## Band gaps across crystals that contain caesium

Here are the band gaps of 8 crystals that contain caesium, as obtained from PBE0 calculations with Quantum ESPRESSO. All geometries come from an earlier relaxation with r2SCAN. The mean atomic mass is not a calculated result. It follows directly from the chemical formula.

```
crystal                     band gap (eV)  mean atomic mass (u)
CsRb2ScF6 (I4/m)                     8.80                    46
CsKF2 (P4/mmm)                       7.61                    53
Cs2TiCl6 (Fm-3m)                     4.34                    58
CsF (rock salt)                      7.98                    76
Cs2O (R-3m)                          2.68                    94
Cs3CuO (P6_3/mmc)                    3.08                    96
CsCdBr3 (cubic perovskite)           2.28                    97
Cs6CuAgO2 (P-6m2)                    3.03                   100
```

The mean atomic mass and the band gap tend to move in opposite directions in this table. An exception to this is CsF compared with CsKF2. Its mean atomic mass is higher (76 u against 53 u), and still its band gap (7.98 eV) is larger than that of CsKF2 (7.61 eV).

Averaged over the 3 entries that contain fluorine, the band gap is 8.13 eV. The remaining crystals average 3.08 eV. CsCdBr3 sits at the low end with a band gap of 2.28 eV, and CsRb2ScF6 at the high end with 8.80 eV.